### Crystals of two elements: entropy at 298 K, maximum zone-centre phonon frequency without LO shift and elastic constant C12

The table lists the entropy at 298 K, maximum zone-centre phonon frequency without LO shift and elastic constant C12 of 9 crystals of two elements, calculated with PET-OMAD-S in UPET 0.3.1.

```
crystal     structure  entropy at 298 K (J/(K·mol of atoms))  max. phonon at Γ, no LO shift (cm⁻¹)  C12 (GPa)
CaAl2     cubic Laves                                     29                                   348      29.62
Si7Sn           P-4m2                                     23                                   482      38.15
GaPd            P2_13                                     37                                   229     106.12
CO2          P4_32_12                                      8                                  1238      24.03
Ga2Pt    antifluorite                                     39                                   171     112.10
Ca2Si    antifluorite                                     32                                   222      21.41
CuIr           P4/mmm                                     37                                   244     228.34
ZnS            P6_3mc                                     29                                   336      58.50
TiAg           P4/nmm                                     34                                   287      48.06
```

When we move to crystals whose entropy at 298 K is higher, the maximum zone-centre phonon frequency without LO shift mostly becomes lower. The tendency does not hold for CuIr and Ca2Si. Although CuIr has a higher entropy at 298 K (37 J/(K·mol of atoms) against 32 J/(K·mol of atoms)), its maximum zone-centre phonon frequency without LO shift is higher than that of Ca2Si (244 cm⁻¹ against 222 cm⁻¹). The lowest entropy at 298 K belongs to CO2 (8 J/(K·mol of atoms)), the highest entropy at 298 K to Ga2Pt (39 J/(K·mol of atoms)).